Change in volume per atom, distance to the site's neighbours and gap between filled and empty levels across point defects in crystals that contain germanium

The table lists 7 point defects in crystals that contain germanium with their change in volume per atom, distance to the site's neighbours and gap between filled and empty levels. I calculated all values with HSE06 in the unnamed code.

```
crystal     crystal structure                      defect  change in volume (%)  mean distance to neighbours (Å)  gap between filled and empty levels (eV)
ZnGeO3                   Pnma   P-doped, cell of 40 atoms                  4.54                             2.28                                      1.69
Ge3N4                  P6_3/m  Mn-doped, cell of 42 atoms                  0.13                             1.85                                      1.54
ZnAg2GeTe4                I-4  Si-doped, cell of 32 atoms                 -0.53                             2.54                                      1.03
ZnAg2GeSe4                I-4  As-doped, cell of 32 atoms                 -0.16                             2.51                                      0.73
Ge                    diamond                    3.12% Li                  0.61                             2.49                                      0.00
In2GeTe                 I-42d  As-doped, cell of 32 atoms                  0.90                             2.68                                      0.00
K2Ge2Pb2O7                P-3  Ba-doped, cell of 39 atoms                 -1.88                             2.76                                      0.00
```

As a rule, the gap between filled and empty levels is smaller where the distance to the site's neighbours is larger, with some exceptions. Si-doped ZnAg2GeTe4 and Ge with 3.12% Li do not fit the tendency. With 2.54 Å against 2.49 Å, Si-doped ZnAg2GeTe4 has the larger distance to the site's neighbours, while its gap between filled and empty levels of 1.03 eV is larger than the 0.00 eV of Ge with 3.12% Li. The 3 crystals that contain zinc have a mean gap between filled and empty levels of 1.15 eV. The others average 0.39 eV.